## Gallium-doped crystals that contain carbon: change in volume per atom, substitution energy and distance to the site's neighbours

For 7 gallium-doped crystals that contain carbon I give here the change in volume per atom, substitution energy and distance to the site's neighbours. The values come from my own calculations with PET-OMat-S, run in UPET 0.3.1.

```
crystal  crystal structure                                                             defect  change in volume (%)  substitution energy (eV)  mean distance to neighbours (Å)
SnC                   P3m1                                         Ga-doped, cell of 30 atoms                -1.198                       0.1                            2.099
TaSi4C5               P3m1                                         Ga-doped, cell of 40 atoms                -0.713                       0.3                            2.059
Si5SnC6                 Pm                                         Ga-doped, cell of 24 atoms                 1.703                       2.0                            2.034
Si4SnC5                R3m                                         Ga-doped, cell of 40 atoms                 1.120                       1.9                            2.024
Al2TeC                 R3m                                         Ga-doped, cell of 64 atoms                 0.053                       0.5                            1.975
GeSn6C5               P3m1                                         Ga-doped, cell of 36 atoms                -1.544                      -1.2                            1.948
C                 I4_1/amd  Ga-doped, −1% biaxial strain in the (001) plane, cell of 32 atoms                 2.780                       8.5                            1.810
```

Of the crystals listed, Ga-doped C has the largest change in volume per atom, 2.780 %, and Ga-doped GeSn6C5 the smallest, -1.544 %. Sorted by change in volume per atom, the crystals stand in exactly the same order as sorted by substitution energy, without exception.

The defects are neutral, and their energies are for atoms exchanged with the pure elements.